### Computed effective electron mass, shear modulus, formation energy and elastic constant C33 for crystals that contain oxygen

Listed below are the effective electron mass, shear modulus, formation energy and elastic constant C33 of 15 crystals that contain oxygen, as calculated with PBEsol using GPAW.

| crystal | structure | electron mass (mₑ) | shear modulus (GPa) | formation energy (eV/atom) | C33 (GPa) |
|---|---|---|---|---|---|
| ZrHfO4 | I-4m2 | 0.62 | 43 | -3.511 | 224.3 |
| AlCuO2 | R-3m | 0.67 | 80 | -2.084 | 604.2 |
| KLaSn2O6 | P4/mmm | 0.21 | 89 | -2.217 | 304.4 |
| KPO3 | R3m | 0.64 | 5 | -2.005 | 16.9 |
| InPO4 | I4_1/amd | 0.34 | 61 | -2.008 | 397.9 |
| LaYO3 | P3m1 | 0.98 | 40 | -3.517 | 151.7 |
| Y2ScAlO6 | R-3 | 0.85 | 78 | -3.472 | 243.1 |
| Ba2ZrHfO6 | P4/mmm | 0.47 | 104 | -3.395 | 336.8 |
| MgSiO3 | R3c | 0.43 | 150 | -2.691 | 390.3 |
| ScAl3O6 | R3 | 2.38 | 120 | -3.163 | 356.8 |
| HfZn2SnO6 | R3 | 0.29 | 79 | -2.128 | 253.1 |
| CaMgSi2O6 | R-3 | 0.52 | 77 | -2.837 | 215.0 |
| YTaSi2O8 | I-4m2 | 1.85 | 98 | -3.004 | 485.4 |
| LuYSc2O6 | R3 | 1.45 | 77 | -3.534 | 181.7 |
| RbKSn2O3 | R-3m | 0.27 | 22 | -1.475 | 43.7 |

Of the crystals listed, AlCuO2 has the highest elastic constant C33 (604.2 GPa) and KPO3 the lowest elastic constant C33 (16.9 GPa). In general, a higher elastic constant C33 is accompanied by a higher shear modulus.

An exception to this trend is AlCuO2: its elastic constant C33 is higher than that of ScAl3O6 (604.2 GPa vs 356.8 GPa), yet its shear modulus is lower (80 GPa vs 120 GPa). A similar elastic constant C33 does not imply a similar shear modulus, as the comparison of InPO4 (397.9 GPa, 61 GPa) with MgSiO3 (390.3 GPa, 150 GPa) shows.